### Elemental crystals, computed density, maximum zone-centre phonon frequency without LO shift and minimum optical phonon frequency

Listed here are 7 elemental crystals together with their density, maximum zone-centre phonon frequency without LO shift and minimum optical phonon frequency, each calculated with SCAN in VASP 6.6.1.

\begin{tabular}{lrrrr}
\hline
crystal & structure & density (g/cm³) & max. phonon at Γ, no LO shift (cm⁻¹) & min. optical phonon at Γ (cm⁻¹) \\
\hline
Ti & hcp & 4.7 & 187 & -56 \\
Ag & hcp & 10.5 & 187 & 70 \\
Se & P3\_121 & 4.6 & 239 & 99 \\
Te & P3\_121 & 6.3 & 131 & 78 \\
Al & hcp & 2.7 & 313 & 134 \\
Mg & hcp & 1.8 & 252 & 129 \\
Rh & hcp & 12.6 & 241 & 146 \\
\hline
\end{tabular}

The highest maximum zone-centre phonon frequency without LO shift in the table belongs to Al, at 313 cm⁻¹. The lowest belongs to Te, at 131 cm⁻¹. Crystals with a higher minimum optical phonon frequency tend to have a higher maximum zone-centre phonon frequency without LO shift as well. The tendency does not hold for Te and Ti. Although the minimum optical phonon frequency of Te is higher (78 cm⁻¹, compared with -56 cm⁻¹), its maximum zone-centre phonon frequency without LO shift of 131 cm⁻¹ is lower than the 187 cm⁻¹ of Ti. Negative values in the phonon table denote imaginary frequencies. Their presence indicates that the structure is not stable in this form.